The table listed the band gaps of 12 crystals of space group I-4, calculated with PBE in PySCF. The geometries used here came from an earlier relaxation with PBEsol. The column of mean atomic masses was obtained from the formulas, not from the calculations. PBE usually gives band gaps smaller than those measured, and this was expected to apply here as well.

| crystal | band gap (eV) | mean atomic mass (u) |
|---|---|---|
| AlInAg2Se4 | 0.54 | 84 |
| Ga2CuAgSe4 | 0.18 | 78 |
| Ag2GePbS4 | 1.00 | 78 |
| ZnAlGaSe4 | 1.99 | 68 |
| Al2CuAgSe4 | 1.02 | 68 |
| Ga2HgS4 | 1.70 | 67 |
| ZnAl2Se4 | 2.34 | 62 |
| AlGaHgS4 | 1.90 | 61 |
| Al2HgS4 | 2.27 | 55 |
| BaSrZrTiO6 | 2.49 | 46 |
| SnSiO4 | 3.44 | 35 |
| Al5AsP4 | 1.60 | 33 |

The largest band gap was calculated for SnSiO4, at 3.44 eV, and the smallest band gap for Ga2CuAgSe4, at 0.18 eV. Crystals with a larger band gap tended to have a lower mean atomic mass. An exception was ZnAl2Se4: its band gap of 2.34 eV was larger than the 1.60 eV of Al5AsP4, yet its mean atomic mass, 62 u, was higher than that of Al5AsP4, 33 u. For the 4 crystals that contain silver, the mean band gap came to 0.69 eV. The remaining crystals averaged 2.22 eV.